The table below lists the volume per atom and maximum zone-centre phonon frequency without LO shift of 11 crystals of space group R3m. I calculated all values with GFN1-xTB in tblite 0.8.0.

| crystal | volume per atom (Å³) | max. phonon at Γ, no LO shift (cm⁻¹) |
|---|---|---|
| Ga5In2As7 | 24.430 | 261 |
| Al2In2SbAs3 | 25.154 | 323 |
| B5P2N3 | 8.236 | 1075 |
| Al7AsP6 | 21.479 | 431 |
| Al3Ga2As2P3 | 22.064 | 399 |
| HfSi4C5 | 12.277 | 854 |
| SiGe3 | 23.730 | 322 |
| Al2GaInBP5 | 20.669 | 647 |
| Si4SnC5 | 11.661 | 876 |
| Si5Sn3 | 25.771 | 492 |
| GaIn4AsP4 | 25.806 | 363 |

The maximum zone-centre phonon frequency without LO shift ranges from 261 cm⁻¹ for Ga5In2As7 up to 1075 cm⁻¹ for B5P2N3. In most cases, the crystal with the larger volume per atom has the lower maximum zone-centre phonon frequency without LO shift.

I note an exception in Si5Sn3 and SiGe3: Si5Sn3 has the larger volume per atom (25.771 Å³, against 23.730 Å³ for SiGe3), while its maximum zone-centre phonon frequency without LO shift of 492 cm⁻¹ is higher than the 322 cm⁻¹ of SiGe3. The mean maximum zone-centre phonon frequency without LO shift is 355 cm⁻¹ among the 5 crystals that contain arsenic and 711 cm⁻¹ among the others.

I cannot tell from these calculations whether every crystal here can actually be made. Some of them are known only on paper.